## Calculated minimum direct gap, effective hole mass and effective electron mass for crystals of four elements

CP2K calculations at the PBE+D3(BJ) level provide the minimum direct gap, effective hole mass and effective electron mass listed here for 17 crystals of four elements. PBEsol was used beforehand to relax the crystal structures. The mean atomic mass is not a calculated result but follows from the formula.

| crystal | minimum direct gap (eV) | hole mass (mₑ) | electron mass (mₑ) | mean atomic mass (u) |
|---|---|---|---|---|
| AlGaB2N4 (Cm) | 4.0 | 0.7 | 0.73 | 21.79 |
| Mg2ZnCdO4 (Pmm2) | 2.1 | 1.3 | 0.24 | 36.30 |
| SiGeSn2O8 (P2/m) | 1.5 | 1.5 | 0.23 | 38.84 |
| K3NaTe2O6 (P-3) | 3.8 | 1.9 | 1.19 | 40.96 |
| CsCNO (Pnma) | 4.6 | 3.2 | 0.58 | 43.73 |
| AlGa4AsP4 (Imm2) | 1.5 | 0.2 | 0.29 | 50.47 |
| AlGa5As2P4 (Cm) | 1.4 | 0.2 | 0.13 | 54.11 |
| ZnGaTlO4 (R3m) | 0.4 | 0.6 | 0.13 | 57.64 |
| AlGa2As2P (I-4m2) | 1.3 | 0.2 | 0.08 | 57.87 |
| CsTeCN (Pnma) | 3.1 | 1.6 | 0.90 | 71.63 |
| MgZn2TeSe2 (P3m1) | 0.8 | 0.2 | 0.12 | 73.43 |
| Mg2Zn2Te3S (Pm) | 0.6 | 0.3 | 0.13 | 74.28 |
| Mg2Cd2HgSe5 (R3m) | 0.5 | 0.2 | 0.07 | 86.89 |
| MgPb2SeS2 (Imm2) | 1.1 | 0.3 | 0.22 | 96.97 |
| MgZnCdTe3 (P3m1) | 1.1 | 0.2 | 0.11 | 97.48 |
| ZnCd3HgTe5 (Cm) | 0.5 | 0.1 | 0.04 | 124.12 |
| ZnCdHgTe3 (P3m1) | 0.3 | 0.1 | 0.03 | 126.86 |

With 4.6 eV, CsCNO has the largest minimum direct gap listed, while ZnCdHgTe3 has the smallest at 0.3 eV. The table shows a tendency for a larger effective electron mass to go along with a larger minimum direct gap.

Compared with AlGa2As2P, ZnGaTlO4 has the larger effective electron mass (0.13 mₑ against 0.08 mₑ), yet its minimum direct gap, at 0.4 eV against 1.3 eV, is smaller. A further exception is Mg2Zn2Te3S: its effective electron mass of 0.13 mₑ is larger than the 0.11 mₑ of MgZnCdTe3, yet its minimum direct gap, 0.6 eV, is smaller than that of MgZnCdTe3 (1.1 eV). Of the crystals in the table, 3 contain nitrogen. Their mean minimum direct gap is 3.9 eV, while the remaining ones average 1.2 eV.